## Crystals of three elements: density, volume per atom and formation energy

For 9 crystals of three elements, the density, volume per atom and formation energy listed here were obtained from calculations with PBEsol, carried out in GPAW. Unlike the other columns, the mean atomic mass requires no calculation, being fixed by the formula.

<table>
<tr><th>crystal</th><th>mean atomic mass (u)</th><th>density (g/cm³)</th><th>volume per atom (Å³)</th><th>formation energy (eV/atom)</th></tr>
<tr><td>In3BN4 (P3m1)</td><td>51.41</td><td>6.5</td><td>13.1</td><td>0.15</td></tr>
<tr><td>Au2BrCl (P3m1)</td><td>127.32</td><td>8.5</td><td>24.9</td><td>0.11</td></tr>
<tr><td>Fe4Co3Ni (P4/mmm)</td><td>57.36</td><td>8.6</td><td>11.1</td><td>0.00</td></tr>
<tr><td>Fe3Co4Pt (Cmmm)</td><td>74.79</td><td>10.7</td><td>11.6</td><td>-0.02</td></tr>
<tr><td>In2SeS2 (Cc)</td><td>74.55</td><td>5.4</td><td>23.0</td><td>-0.55</td></tr>
<tr><td>HfTa2Si6 (C222)</td><td>78.77</td><td>8.8</td><td>14.8</td><td>-0.59</td></tr>
<tr><td>ScAlAs2 (I4_1/amd)</td><td>55.45</td><td>4.8</td><td>19.2</td><td>-0.72</td></tr>
<tr><td>YZrPt4 (F-43m)</td><td>160.08</td><td>15.0</td><td>17.7</td><td>-0.92</td></tr>
<tr><td>WMoO6 (Fm-3m)</td><td>46.97</td><td>5.7</td><td>13.6</td><td>-2.02</td></tr>
</table>

Taken as a whole, the table shows a higher density for crystals whose mean atomic mass is higher. An exception is found in Au2BrCl and Fe3Co4Pt. The mean atomic mass of Au2BrCl is higher (127.32 u against 74.79 u), but its density, at 8.5 g/cm³, is lower than that of Fe3Co4Pt, at 10.7 g/cm³. That Au2BrCl is less dense than Fe3Co4Pt is explained by the volume per atom. The value for Au2BrCl is 24.9 Å³ and that for Fe3Co4Pt is 11.6 Å³, which more than compensates for the heavier atoms of Au2BrCl. The density ranges from 4.8 g/cm³ for ScAlAs2 to 15.0 g/cm³ for YZrPt4. With respect to mean atomic mass, Fe3Co4Pt and In2SeS2 are almost alike, at 74.79 u and 74.55 u. With respect to density, they are not: 10.7 g/cm³ against 5.4 g/cm³.